Computed minimum direct gap, electron affinity, mean nearest-neighbour distance and ionisation energy for films with (11-20) faces that contain tellurium

Listed below are the minimum direct gap, electron affinity, mean nearest-neighbour distance and ionisation energy of 12 films with (11-20) faces that contain tellurium, as calculated with r2SCAN in VASP.

```
crystal,crystal structure,film,minimum direct gap (eV),electron affinity (eV),mean nearest-neighbour distance (Å),ionisation energy (eV)
SrGeTeO6(11-20),P312,7.6 Å,2.13,4.868,1.91,6.995
Zn2TeSe(11-20),P3m1,8.4 Å,2.41,3.371,2.45,5.781
ZnCdTeSe(11-20),R3m,6.4 Å,1.95,3.732,2.51,5.684
Cd2TeS(11-20),R3m,4.4 Å,2.47,3.448,2.55,5.915
MgCd2Te2Se(11-20),P3m1,4.5 Å,2.75,3.182,2.64,5.928
Ge2SnTe2Se(11-20),P3m1,8.4 Å,1.08,4.051,2.72,4.987
YTeCl(11-20),P6_3mc,6.4 Å,1.88,3.282,2.73,5.160
MgHgTe2(11-20),R3m,4.6 Å,2.28,3.411,2.74,5.695
ZnCd4Te5(11-20),R3m,6.8 Å,1.94,3.567,2.74,5.511
MgCdTe2(11-20),P3m1,6.9 Å,2.63,3.253,2.76,5.879
Sn3Te2Se(11-20),P-3m1,4.4 Å,1.38,3.656,2.85,4.878
CdPb4Te4S(11-20),R3m,6.6 Å,0.61,4.181,2.85,4.665
```

- Across the table, a smaller mean nearest-neighbour distance is mostly found in crystals whose ionisation energy is higher.
- Not every pair follows this. MgCdTe2(11-20) has a higher ionisation energy than Ge2SnTe2Se(11-20), 5.879 eV against 4.987 eV, yet its mean nearest-neighbour distance is larger: 2.76 Å against 2.72 Å.
- With an ionisation energy of 5.928 eV against 5.781 eV for Zn2TeSe(11-20), MgCd2Te2Se(11-20) has the higher ionisation energy of the two. Here too the tendency fails, since the mean nearest-neighbour distance of MgCd2Te2Se(11-20) (2.64 Å) is larger than that of Zn2TeSe(11-20) (2.45 Å).